Comparison of sheets that contain tellurium by electron affinity, band gap and effective electron mass

We calculated the electron affinity, band gap and effective electron mass of 9 sheets that contain tellurium with r2SCAN+D3(BJ) in VASP and list the results below.

| crystal | form | electron affinity (eV) | band gap (eV) | electron mass (mₑ) |
|---|---|---|---|---|
| CdMoTeO6 | single layer | 4.708 | 3.6 | 1.064 |
| InSiTe3 | single layer | 4.352 | 1.1 | 0.345 |
| TiGeTe6 | single layer | 4.351 | 0.6 | 0.150 |
| Sb4Te5Se | single layer | 4.253 | 0.8 | 0.116 |
| BiSb3Te6 | single layer | 4.208 | 1.0 | 0.111 |
| Bi3SbTe6 | single layer | 4.270 | 1.1 | 0.110 |
| BiSb5Te9 | 2 layers | 4.285 | 0.7 | 0.104 |
| AsPTe3 | 2 layers | 4.114 | 0.5 | 0.090 |
| As2Te3 | 2 layers | 4.204 | 0.6 | 0.087 |

Crystals with a larger effective electron mass tend to have a larger electron affinity as well. One departure from this trend concerns Sb4Te5Se and BiSb5Te9. Although the effective electron mass of Sb4Te5Se is larger (0.116 mₑ versus 0.104 mₑ), its electron affinity is smaller (4.253 eV versus 4.285 eV).